Calculated volume per atom, bulk modulus and Poisson's ratio of crystals of three elements

Calculations with PET-OMAD-S in UPET provided the volume per atom, bulk modulus and Poisson's ratio for the 10 crystals of three elements in the following table. Mean atomic masses were obtained from the formulas, not from the calculations.

| crystal | structure | volume per atom (Å³) | mean atomic mass (u) | bulk modulus (GPa) | Poisson's ratio |
|---|---|---|---|---|---|
| Ta5Pt2W | P-4m2 | 16.6 | 185 | 236 | 0.3241 |
| LuZrRu2 | Heusler | 17.2 | 117 | 160 | 0.3145 |
| MgPbAs2 | P3m1 | 28.9 | 95 | 39 | 0.3328 |
| WPbS4 | I4_1/a | 24.5 | 87 | 41 | 0.3645 |
| LuScS3 | Pnma | 20.6 | 63 | 69 | 0.2984 |
| MgZnSe2 | P4/mmm | 19.3 | 62 | 70 | 0.2635 |
| Ga6AsP5 | Cm | 20.5 | 54 | 75 | 0.2561 |
| LaSc3P4 | Pm-3m | 20.6 | 50 | 72 | 0.2613 |
| K4HBr3 | Pm-3m | 33.4 | 50 | 15 | 0.2594 |
| Li2ZrF6 | P-31m | 11.0 | 24 | 58 | 0.2417 |

For bulk modulus, the extremes are Ta5Pt2W with 236 GPa and K4HBr3 with 15 GPa. Where the volume per atom is larger, the bulk modulus is in most cases lower. Compared with Li2ZrF6, Ga6AsP5 has the larger volume per atom (20.5 Å³ against 11.0 Å³), but its bulk modulus, 75 GPa, is higher than the 58 GPa of Li2ZrF6.